GPAW with local orbitals was used with PBEsol to calculate ionisation energy and electron affinity. The calculations cover 9 films that contain selenium. The table below gives the results. The calculations start from structures that had already been relaxed with r2SCAN.

```
crystal            crystal structure    film  ionisation energy (eV)  electron affinity (eV)
MgHgSe2(11-20)                   R3m  10.7 Å                     5.7                    4.58
Cd3SeS2(100)                    Imm2   8.4 Å                     6.0                    4.40
Cd2SeS(100)                   Pmn2_1   6.3 Å                     5.8                    4.16
Ge6TeSe5(010)                     Cm  11.9 Å                     4.9                    4.05
ZnCd2Te2Se(010)                 Imm2   6.6 Å                     5.2                    4.03
GeSn2Te2Se(11-20)               P3m1   8.5 Å                     4.7                    3.89
Zn5Te4Se(010)                     Cm   6.4 Å                     5.3                    3.62
ZnHgTeSe(11-20)                 P3m1   4.3 Å                     5.6                    3.50
Pb3Se2S(11-20)                 P-3m1   8.5 Å                     4.5                    3.36
```

- The electron affinity and the ionisation energy mostly rise together. Where the electron affinity is larger, the ionisation energy is usually higher too.
- Ge6TeSe5(010) and ZnHgTeSe(11-20) are an example of an exception. Although the electron affinity of Ge6TeSe5(010) is larger, at 4.05 eV against 3.50 eV, its ionisation energy is lower, at 4.9 eV against 5.6 eV.
- The mean electron affinity is 4.20 eV for the 3 crystals that contain cadmium and 3.83 eV for all others.
- Of all crystals in the table, MgHgSe2(11-20) has the largest electron affinity, with 4.58 eV. Pb3Se2S(11-20) has the smallest, with 3.36 eV.